Below are calculated values of basal-plane thermal expansion coefficient at 300 K, entropy at 298 K and minimum optical phonon frequency for 6 crystals that contain nitrogen. The calculations used PBEsol in Quantum ESPRESSO.

```
crystal,structure,basal-plane thermal expansion coefficient at 300 K (×10⁻⁶/K),entropy at 298 K (J/(K·mol of atoms)),min. optical phonon at Γ (cm⁻¹)
Al2PN,R-3m,19,20,220.65
Ba2NCl,R-3m,16,40,67.28
MgCN2,R-3m,15,14,254.87
AlIn2N3,P-3m1,11,20,112.58
ScAlInN3,P3m1,9,17,131.46
InN,wurtzite,4,23,83.85
```

- MgCN2 has the highest minimum optical phonon frequency in the table, at 254.87 cm⁻¹. Ba2NCl has the lowest, at 67.28 cm⁻¹.
- A higher entropy at 298 K usually goes with a lower minimum optical phonon frequency here. This is a tendency, not a strict rule.
- Al2PN has a higher entropy at 298 K than ScAlInN3, at 20 J/(K·mol of atoms) against 17 J/(K·mol of atoms). Yet its minimum optical phonon frequency is higher, at 220.65 cm⁻¹ against 131.46 cm⁻¹.
- Averaged over the 3 crystals that contain indium, the minimum optical phonon frequency is 109.30 cm⁻¹. Averaged over all others, it is 180.93 cm⁻¹.